### Calculated Poisson's ratio, formation energy and bulk modulus of crystals of space group F222 that contain germanium

Listed below are 9 crystals of space group F222 that contain germanium with their Poisson's ratio, formation energy and bulk modulus. All values were computed with PET-OMat-S using UPET 0.3.1.

```
crystal	Poisson's ratio	formation energy (eV/atom)	bulk modulus (GPa)
NbMoSi2Ge2	0.2415	-0.320	168.81
TiWSi2Ge2	0.2255	-0.273	167.70
VMoSi2Ge2	0.2253	-0.259	163.24
VSiGe	0.2058	-0.284	154.03
TiNbGe4	0.2254	-0.391	124.57
HfSiGe	0.2226	-0.443	123.66
TiVGe4	0.2173	-0.298	121.68
HfTiSi2Ge2	0.2185	-0.429	121.68
LaFePdGe2	0.3002	-0.632	84.39
```

Crystals with a higher formation energy tend to have a higher bulk modulus. A deviation: VMoSi2Ge2 has formation energy −0.259 eV/atom and bulk modulus 163.24 GPa, while NbMoSi2Ge2 has formation energy −0.320 eV/atom and bulk modulus 168.81 GPa. Although the formation energy of VMoSi2Ge2 is higher, its bulk modulus is lower.

Crystals that contain vanadium (3 in the table) average −0.280 eV/atom in formation energy, against −0.415 eV/atom for the others. The formation energy is highest for VMoSi2Ge2 and lowest for LaFePdGe2, at −0.259 eV/atom and −0.632 eV/atom respectively.